### Crystals that contain carbon: density, density of states near the Fermi level and mean nearest-neighbour distance

Listed: 11 crystals that contain carbon, with their density, density of states near the Fermi level and mean nearest-neighbour distance from LDA calculations in CP2K.

| crystal | density (g/cm³) | DOS within 0.2 eV of the Fermi level (states/eV per atom) | mean nearest-neighbour distance (Å) |
|---|---|---|---|
| Si4GeC (Imm2) | 3.3 | 0.028 | 2.1575 |
| MoC (zinc blende) | 7.3 | 0.583 | 2.0014 |
| Sc3ZnC (Pm-3m) | 4.1 | 1.506 | 2.3882 |
| GeSn5C4 (P3m1) | 6.7 | 0.330 | 2.1928 |
| Zr4CN2 (I4/mmm) | 7.1 | 0.498 | 2.2380 |
| Si6GeC (Pm) | 3.1 | 0.085 | 2.1267 |
| GeSn2C (Pmn2_1) | 6.6 | 0.067 | 2.2619 |
| Zr5C2O3 (R-3m) | 7.4 | 0.391 | 2.2501 |
| Zr4Sb4C (I4/mmm) | 5.5 | 0.813 | 2.6163 |
| Si2Ge5C (P3m1) | 4.8 | 0.064 | 2.2005 |
| Cr2AlC (P6_3/mmc) | 5.7 | 0.758 | 2.0970 |

Density and density of states near the Fermi level appear unrelated in these data.